The following table gives calculated values of mean nearest-neighbour distance, net spin moment per atom and formation energy for 15 crystals that contain oxygen. The calculations were carried out in the unnamed plane-wave code at the HSE06 level.

| crystal | mean nearest-neighbour distance (Å) | net moment per atom (μB) | formation energy (eV/atom) |
|---|---|---|---|
| Ba2SrRuO6 (R-3) | 2.12 | 0.20 | −2.108 |
| MgVO3 (Cmcm) | 1.82 | 0.20 | −2.787 |
| Sr3NiO4 (Pm-3m) | 2.49 | 0.25 | −2.187 |
| NiCu3O4 (Fmmm) | 1.89 | 0.38 | −0.844 |
| ZrTiV2O8 (P1) | 1.84 | 0.17 | −2.951 |
| SrCoGe2O6 (C2/c) | 1.85 | 0.30 | −2.038 |
| Al2NiCu3O6 (C2/m) | 1.84 | 0.08 | −1.786 |
| BaCaGaRuO6 (F-43m) | 2.11 | 0.30 | −2.020 |
| CuWO4 (P2/c) | 1.85 | 0.17 | −1.642 |
| Ba2Fe2Se2Cl2O (I4/mmm) | 2.69 | 0.89 | −1.802 |
| Ba2Fe2Se2OF2 (I4/mmm) | 2.48 | 0.89 | −2.381 |
| Ba2Fe2H2Se2O (I4/mmm) | 2.48 | 0.89 | −1.238 |
| CrBiO3 (R3c) | 2.04 | 0.00 | −1.699 |
| Sr4MnCuO6 (C2/m) | 2.07 | 0.33 | −2.296 |
| Gd4BiSbO4 (Pmmn) | 2.51 | 2.80 | −2.747 |

On the whole, the mean nearest-neighbour distance is larger where the net spin moment per atom is larger, even if not every pair of crystals follows this pattern. Not all crystals follow the trend, as MgVO3 and CrBiO3 show. The net spin moment per atom is larger for MgVO3 (0.20 μB versus 0.00 μB), but the mean nearest-neighbour distance of MgVO3, 1.82 Å, is smaller than that of CrBiO3, 2.04 Å. Within the table, Gd4BiSbO4 has the largest net spin moment per atom, at 2.80 μB, while CrBiO3 has the smallest, at 0.00 μB.

The calculations leave open whether each crystal can be made in practice, and some of them exist only on paper.